**Computed density and volume per atom for a set of crystals of space group C2**

The table below lists the density and volume per atom of 12 crystals of space group C2, all calculated with PBEsol in Quantum ESPRESSO.

```
crystal        density (g/cm³)  volume per atom (Å³)
YScAl2N4                 4.725                 10.71
ZrHfTi2Si4Ge4            6.764                 15.72
Bi4Te3Se3                7.904                 30.58
Y2Sc2GaInN6              6.043                 12.28
SiSe2                    3.364                 30.61
Sc2GeTe2Se2              5.353                 25.51
Al2GaIn5Se8              5.445                 25.34
Y2TaNbO8                 6.660                 12.04
ZrTi2VSi6Ge2             5.285                 14.45
Si3SnO8                  2.962                 15.46
CdHg2S3                  7.311                 23.08
Nb2WCN2                 10.749                 10.55
```

The volume per atom ranges from 10.55 Å³ for Nb2WCN2 up to 30.61 Å³ for SiSe2. In this table the volume per atom and the density show no clear relation to each other. To obtain a density, we divide the mean atomic mass by the volume per atom. For a mass in u and a volume in Å³, a factor of 1.6605 converts the result to g/cm³. It helps to split the table in two. Of the crystals, 4 contain selenium, and their mean volume per atom is 28.01 Å³, whereas the other crystals have a mean of 14.29 Å³.